**Crystals that contain oxygen and their elastic constant C33 and elastic constant C44**

Below you will find 9 crystals that contain oxygen. Their elastic constant C33 and elastic constant C44 were computed with PET-OMat-S in UPET.

| crystal | structure | C33 (GPa) | C44 (GPa) |
|---|---|---|---|
| CdCu2O3 | I-4m2 | 84.0 | 30.13 |
| SiO2 | P3_221 | 96.8 | 55.27 |
| ScBO3 | R-3c | 193.9 | 68.64 |
| Co3TeO6 | R3 | 210.2 | 47.25 |
| Y2O3 | P-4m2 | 219.1 | 44.65 |
| Sc2AlFeO6 | R3 | 259.3 | 86.88 |
| YAl3O6 | R3 | 284.3 | 88.66 |
| KYCr2O6 | P4/mmm | 320.3 | 89.23 |
| RbYV2O6 | P4/mmm | 373.1 | 82.76 |

- If you compare pairs of crystals, the one with the higher elastic constant C33 mostly also has the higher elastic constant C44.
- Not every pair follows this. For Y2O3 the elastic constant C33 is 219.1 GPa and the elastic constant C44 is 44.65 GPa. For SiO2 they are 96.8 GPa and 55.27 GPa. So the higher elastic constant C33 here comes with the lower elastic constant C44.
- Among these crystals, KYCr2O6 has the highest elastic constant C44 (89.23 GPa) and CdCu2O3 the lowest (30.13 GPa).